We calculate the ionisation energy, electron affinity and band gap of 11 films with (100) faces with PBEsol+D3(BJ), using GPAW, and collect the results in the table below. We first relax all structures with PBE and then run the calculations on them.

<table>
<tr><th>crystal</th><th>crystal structure</th><th>film</th><th>ionisation energy (eV)</th><th>electron affinity (eV)</th><th>band gap (eV)</th></tr>
<tr><td>MgO(100)</td><td>P4_2/mnm</td><td>13.9 Å</td><td>5.55</td><td>2.6</td><td>2.905</td></tr>
<tr><td>GaInP2(100)</td><td>Pmn2_1</td><td>8.1 Å</td><td>5.49</td><td>3.8</td><td>1.686</td></tr>
<tr><td>AlGa2As3(100)</td><td>Imm2</td><td>8.1 Å</td><td>5.05</td><td>4.0</td><td>1.103</td></tr>
<tr><td>Al3Ga2As3P2(100)</td><td>Imm2</td><td>8.0 Å</td><td>5.39</td><td>4.2</td><td>1.167</td></tr>
<tr><td>BiSbSe3(100)</td><td>Pnma</td><td>17.4 Å</td><td>5.19</td><td>4.3</td><td>0.887</td></tr>
<tr><td>MgZnF4(100)</td><td>P-42_1m</td><td>9.5 Å</td><td>8.91</td><td>4.4</td><td>4.467</td></tr>
<tr><td>Te5Se(100)</td><td>P2</td><td>17.4 Å</td><td>4.93</td><td>4.6</td><td>0.373</td></tr>
<tr><td>Al2CO(100)</td><td>Ima2</td><td>7.9 Å</td><td>4.85</td><td>4.6</td><td>0.234</td></tr>
<tr><td>Al4GaP5(100)</td><td>I-4</td><td>17.4 Å</td><td>5.61</td><td>4.7</td><td>0.893</td></tr>
<tr><td>Al2Ga3As3P2(100)</td><td>Imm2</td><td>6.0 Å</td><td>5.36</td><td>5.0</td><td>0.373</td></tr>
<tr><td>GeO2(100)</td><td>rutile</td><td>4.5 Å</td><td>8.61</td><td>6.1</td><td>2.488</td></tr>
</table>

The band gap is largest for MgZnF4(100), at 4.467 eV, and smallest for Al2CO(100), at 0.234 eV. Sorting by ionisation energy, we find that the band gap mostly rises along with it.

A case that does not fit is the comparison of Al4GaP5(100) (ionisation energy 5.61 eV, band gap 0.893 eV) with GaInP2(100) (ionisation energy 5.49 eV, band gap 1.686 eV), where the higher ionisation energy is accompanied by a smaller band gap. The mean band gap is 0.754 eV among the 5 crystals that contain aluminium and 2.134 eV among the others. MgO(100) and Al4GaP5(100) have nearly the same ionisation energy (5.55 eV and 5.61 eV), but clearly different values of the band gap (2.905 eV and 0.893 eV).